# Density and mean nearest-neighbour distance in crystals of two elements

For 7 crystals of two elements, we calculated the density and mean nearest-neighbour distance with WC, using GPAW 26.7.0. The results are collected in the table that follows. Unlike the other columns, the mean atomic mass requires no calculation of the crystal. The formula alone fixes it.

```
crystal,mean atomic mass (u),density (g/cm³),mean nearest-neighbour distance (Å)
Si3Ge (R3m),39,3.139,2.3651
SiGe (P-6m2),50,3.905,2.3986
MgIn (CsCl type),70,5.105,3.0862
Cu3Pd (Cu3Au type),74,9.993,2.5938
CeS (rock salt),86,6.446,2.8096
PtSe (rock salt),137,12.738,2.6141
PtSn (NiAs type),157,12.951,2.7366
```

No crystal here exceeds PtSn in density, which reaches 12.951 g/cm³, and none falls below Si3Ge, at 3.139 g/cm³. There is a general tendency in the table for a higher mean atomic mass to go along with a higher density. Compare CeS and Cu3Pd: the mean atomic mass is higher for CeS (86 u, against 74 u), while the density is lower (6.446 g/cm³, against 9.993 g/cm³). Why is CeS less dense than Cu3Pd despite its heavier atoms? The difference in volume per atom, 22.2 Å³ against 12.3 Å³, accounts for it fully.